### C-axis product of resistivity and mean free path and elastic constant C33 across crystals that contain tantalum

For 8 crystals that contain tantalum, the c-axis product of resistivity and mean free path and elastic constant C33 below were calculated with r2SCAN in the unnamed plane-wave code.

```
crystal	c-axis product of resistivity and mean free path (×10⁻¹⁶ Ω m²)	C33 (GPa)
TiTaW2 (P4mm)	8.57	269.96
TaCo2Rh (P4/mmm)	10.19	407.94
TaN (NiAs type)	16.62	688.83
TaMoN (R3m)	9.87	453.53
TaVMoP3 (P3m1)	26.00	429.41
Ta2Nb3 (R-3m)	6.07	257.63
TaNbMo (P3m1)	6.47	240.75
TaNb2 (I4/mmm)	5.45	268.90
```

The c-axis product of resistivity and mean free path tends to be larger where the elastic constant C33 is higher. One exception: TaNb2 has a higher elastic constant C33 than TaNbMo (268.90 GPa against 240.75 GPa), while its c-axis product of resistivity and mean free path is smaller (5.45 ×10⁻¹⁶ Ω m² against 6.47 ×10⁻¹⁶ Ω m²). The elastic constant C33 is highest for TaN (688.83 GPa) and lowest for TaNbMo (240.75 GPa).